**Worked example: distance to the site's neighbours and change in volume per atom of point defects in crystals that contain oxygen**

This exercise uses 8 point defects in crystals that contain oxygen. Their distance to the site's neighbours and change in volume per atom come from calculations with CHGNet 0.3.0 in the chgnet package.

```json
[
  {"crystal": "AlPO4", "crystal structure": "I-4", "defect": "Si-doped, cell of 30 atoms", "mean distance to neighbours (Å)": 1.6229, "change in volume (%)": 5.422},
  {"crystal": "CaCd5O6", "crystal structure": "C2/m", "defect": "N-doped, cell of 24 atoms", "mean distance to neighbours (Å)": 2.3872, "change in volume (%)": 0.322},
  {"crystal": "ZrHfSi2O8", "crystal structure": "I-4m2", "defect": "16.7% Sb", "mean distance to neighbours (Å)": 1.8717, "change in volume (%)": 3.651},
  {"crystal": "Si3GeO8", "crystal structure": "C2/m", "defect": "11.1% Al", "mean distance to neighbours (Å)": 1.8883, "change in volume (%)": 1.076},
  {"crystal": "Li3Cu2O4", "crystal structure": "C2/m", "defect": "16.7% Ni", "mean distance to neighbours (Å)": 1.8842, "change in volume (%)": -0.632},
  {"crystal": "AlBO3", "crystal structure": "R-3c", "defect": "16.7% P", "mean distance to neighbours (Å)": 1.7031, "change in volume (%)": 15.968},
  {"crystal": "BaSrTi2O6", "crystal structure": "Amm2", "defect": "Ni-doped, cell of 40 atoms", "mean distance to neighbours (Å)": 2.0742, "change in volume (%)": 0.383},
  {"crystal": "NbInO4", "crystal structure": "P2/c", "defect": "Pb-doped, cell of 24 atoms", "mean distance to neighbours (Å)": 2.3623, "change in volume (%)": 3.113}
]
```

Crystals with a larger distance to the site's neighbours mostly have a smaller change in volume per atom. Pb-doped NbInO4 has a larger distance to the site's neighbours than Li3Cu2O4 with 16.7% Ni (2.3623 Å against 1.8842 Å). Yet its change in volume per atom is larger: 3.113 % against −0.632 %. AlBO3 with 16.7% P has the largest change in volume per atom in the table, 15.968 %. The smallest change in volume per atom belongs to Li3Cu2O4 with 16.7% Ni, with −0.632 %.